**Calculated density of states near the Fermi level, degree of spin polarisation near the Fermi level and net spin moment per atom of crystals of four elements**

For 9 crystals of four elements, the density of states near the Fermi level, degree of spin polarisation near the Fermi level and net spin moment per atom were calculated with r2SCAN in VASP. The values are given below. Prior to these calculations, all structures had been relaxed with PBEsol. Values of mean atomic mass follow directly from the chemical formula.

```
crystal      structure  DOS within 0.2 eV of the Fermi level (states/eV per atom)  degree of spin polarisation (%)  net moment per atom (μB)  mean atomic mass (u)
Co3Pd3PtW        P-4m2                                                      0.670                            44.16                       0.5                   109
AlRuBi2O6          R-3                                                      0.402                            99.86                       0.1                    64
Co3IrSi3Ge          Pm                                                      0.298                            19.52                       0.2                    66
MnSnBiN           P3m1                                                      0.363                             6.49                       1.1                    99
Fe2CoPt2Ir3       Pmm2                                                      0.742                            11.85                       1.1                   142
RbKRhF6          F-43m                                                      0.805                           100.00                       0.1                    38
Cs2OsBr3Cl3       Fmm2                                                      0.311                            99.90                       0.2                    89
HfTiCr2N2           Pm                                                      0.323                            28.58                       0.3                    60
TiSiSnC           Pmm2                                                      0.426                            33.65                       0.4                    52
```

A higher degree of spin polarisation near the Fermi level tends to go with a smaller net spin moment per atom, though not in every case. Co3Pd3PtW and Co3IrSi3Ge run against this. Co3Pd3PtW has the higher degree of spin polarisation near the Fermi level (44.16 % against 19.52 %), but its net spin moment per atom, 0.5 μB, is larger than the 0.2 μB of Co3IrSi3Ge. It is not shown by these calculations that all of the crystals can be made. Some exist only on paper.